**Values of minimum direct gap, ionisation energy and electron affinity calculated for films that contain iodine**

The table lists the minimum direct gap, ionisation energy and electron affinity of 6 films that contain iodine, calculated with HSE06 in VASP. The calculations rest on structures relaxed earlier with PBEsol.

```
crystal        crystal structure                    film  minimum direct gap (eV)  ionisation energy (eV)  electron affinity (eV)
Cs2IF(100)                P4/mbm                   8.7 Å                      3.3                   4.040                   0.784
BaIF(100)                 P4/nmm                  11.5 Å                      4.5                   5.810                   1.303
RbI(110)               CsCl type                  18.5 Å                      4.2                   5.631                   1.407
Sr2ICl3(010)                   –  13 Å, I at the surface                      4.9                   7.351                   2.431
MgZnPI(11-20)               P3m1                   8.5 Å                      2.6                   6.056                   3.558
PtI2(010)                 P2_1/c                  12.8 Å                      1.2                   6.088                   4.970
```

Ordered by electron affinity, the crystals fall roughly into the same order of ionisation energy. Compared with BaIF(100), RbI(110) has a larger electron affinity (1.407 eV against 1.303 eV) but a lower ionisation energy (5.631 eV against 5.810 eV), contrary to the trend. The lowest ionisation energy, 4.040 eV, belongs to Cs2IF(100), and the highest, 7.351 eV, to Sr2ICl3(010).